**Table of estimated Vickers hardness, volume per atom and band gap, crystals that contain arsenic**

This table holds estimated Vickers hardness, volume per atom and band gap for 8 crystals that contain arsenic, all calculated in VASP at the LAK level.

```
crystal            estimated Vickers hardness (GPa)  volume per atom (Å³)  band gap (eV)
BAs (zinc blende)                              21.1                 14.08          1.740
Al4AsP3 (P-43m)                                 8.2                 21.41          2.062
Al3As2P (I-4m2)                                 7.6                 22.57          2.201
Al4As3P (Pmm2)                                  7.6                 22.80          2.051
Al4As3P (P-43m)                                 7.6                 22.81          2.098
Al2InAsP2 (P3m1)                                6.9                 23.55          1.453
AlInAs2 (P-4m2)                                 5.7                 26.51          1.351
Al3Sb2As (P3m1)                                 5.6                 28.30          0.929
```

As a rule, the estimated Vickers hardness is lower in crystals whose volume per atom is larger. Of all entries, BAs shows the highest estimated Vickers hardness (21.1 GPa) and Al3Sb2As the lowest (5.6 GPa).